Log entry: density of states near the Fermi level and minimum optical phonon frequency of crystals of space group R3m

The table holds 12 crystals of space group R3m with their density of states near the Fermi level and minimum optical phonon frequency, all calculated with PBE using the unnamed code.

```
crystal     DOS within 0.2 eV of the Fermi level (states/eV per atom)  min. optical phonon at Γ (cm⁻¹)
TaNb3C3                                                         0.350                             72.2
Si2Ge5C3                                                        0.184                             50.2
Ge2SnPb                                                         0.130                             34.9
TiAlWC                                                          0.606                            150.1
SiPb3                                                           0.297                             21.5
Ti4CrFe2Ni                                                      0.721                            158.3
Al2B2Sb3As                                                      0.087                             41.5
HgSiSnO                                                         0.135                            −47.5
TiTa2NbC4                                                       0.320                             97.6
AlGaPN                                                          0.157                             52.7
Mg2Sn2As3                                                       0.315                             28.2
In2AsN                                                          0.195                             53.2
```

On the whole the density of states near the Fermi level goes up with the minimum optical phonon frequency, with some exceptions. One exception is AlGaPN: its minimum optical phonon frequency is higher than that of Mg2Sn2As3 (52.7 cm⁻¹ against 28.2 cm⁻¹), yet its density of states near the Fermi level is lower (0.157 states/eV per atom against 0.315 states/eV per atom). Ti4CrFe2Ni has the highest density of states near the Fermi level in the table (0.721 states/eV per atom), and Al2B2Sb3As has the lowest density of states near the Fermi level (0.087 states/eV per atom).

A note on the phonon frequencies: I list imaginary frequencies as negative numbers. Where one appears, the structure is not stable in this form.